### Table of surface energy and mean nearest-neighbour distance for films that contain titanium

For 6 films that contain titanium, the surface energy and mean nearest-neighbour distance were calculated with EAM, using LAMMPS 22 Jul 2025, and the results are collected in the table.

| crystal | crystal structure | film | surface energy (J/m²) | mean nearest-neighbour distance (Å) |
|---|---|---|---|---|
| TiAl(11-20) | WC type | 5.8 Å | 1.3 | 2.739 |
| TiAlCu2(110) | P4mm | 10.3 Å | 1.3 | 2.578 |
| ZrTi(100) | Pmmn | 6.1 Å | 1.6 | 2.956 |
| TiMo2(010) | Fmmm | 6.9 Å | 1.9 | 2.730 |
| TiTaW2(010) | Cmm2 | 6.8 Å | 2.1 | 2.760 |
| TiMo8(110) | I4/mmm | 13.3 Å | 2.2 | 2.718 |

Between the surface energy and the mean nearest-neighbour distance, no consistent trend can be seen here.